The 8 films with (110) faces that contain palladium in the following table were each treated with PBE in Quantum ESPRESSO, and the table shows the calculated mean nearest-neighbour distance, density of states near the Fermi level and work function.

```
crystal         crystal structure                     film  mean nearest-neighbour distance (Å)  DOS within 0.2 eV of the Fermi level (states/eV per atom)  work function (eV)
NiPdSi(110)          half-Heusler                    7.8 Å                                2.352                                                      0.614                4.78
Co3Pd2Si5(110)                  –  10 Å, Pd at the surface                                2.410                                                      0.647                4.94
PdSe2(110)                   Pa-3                    6.6 Å                                2.433                                                      0.616                4.98
Fe2CoPd(110)               P4/mmm                    5.8 Å                                2.468                                                      0.687                4.73
Ti2ZnPd(110)                 P4mm                    4.5 Å                                2.594                                                      1.009                4.20
Pd(110)                       fcc                    8.4 Å                                2.720                                                      2.437                4.78
HfPd2(110)                 I4/mmm                    9.7 Å                                2.728                                                      0.551                4.30
LiMgHgPd(110)               F-43m                    9.2 Å                                2.767                                                      0.454                4.01
```

- PdSe2(110) has the largest work function in the table, at 4.98 eV, whereas the smallest work function belongs to LiMgHgPd(110), at 4.01 eV.
- If the crystals are compared in pairs, the one with the larger work function usually has the smaller mean nearest-neighbour distance.
- PdSe2(110) and NiPdSi(110) go against this tendency. The work function is larger for PdSe2(110) (4.98 eV) than for NiPdSi(110) (4.78 eV), whereas the mean nearest-neighbour distance of PdSe2(110), 2.433 Å, is larger than that of NiPdSi(110), 2.352 Å.